### Films with (11-20) faces that contain sulfur: electron affinity, surface energy and minimum direct gap

Below are 8 films with (11-20) faces that contain sulfur with their electron affinity, surface energy and minimum direct gap. The values come from calculations with PBEsol, run in PySCF.

| crystal | crystal structure | film | electron affinity (eV) | surface energy (J/m²) | minimum direct gap (eV) |
|---|---|---|---|---|---|
| Cd2SeS(11-20) | P3m1 | 8.4 Å | 4.277 | 0.33 | 1.73 |
| GeSnTeS(11-20) | R3m | 8.3 Å | 4.006 | 0.31 | 0.77 |
| Ge2TeS(11-20) | R3m | 8.0 Å | 4.223 | 0.33 | 0.82 |
| SnPbTeS(11-20) | R3m | 8.6 Å | 3.700 | 0.33 | 0.90 |
| Ge2SnSe2S(11-20) | P3m1 | 4.0 Å | 3.694 | 0.26 | 1.34 |
| Cd2HgSeS2(11-20) | P3m1 | 8.4 Å | 4.380 | 0.32 | 1.25 |
| CdHgSeS(11-20) | R3m | 4.2 Å | 4.023 | 0.25 | 1.64 |
| Al2CS(11-20) | R3m | 6.9 Å | 3.963 | 1.34 | 1.09 |

In this table, the minimum direct gap does not follow the surface energy in any clear way. The surface energy is highest for Al2CS(11-20) (1.34 J/m²) and lowest for CdHgSeS(11-20) (0.25 J/m²).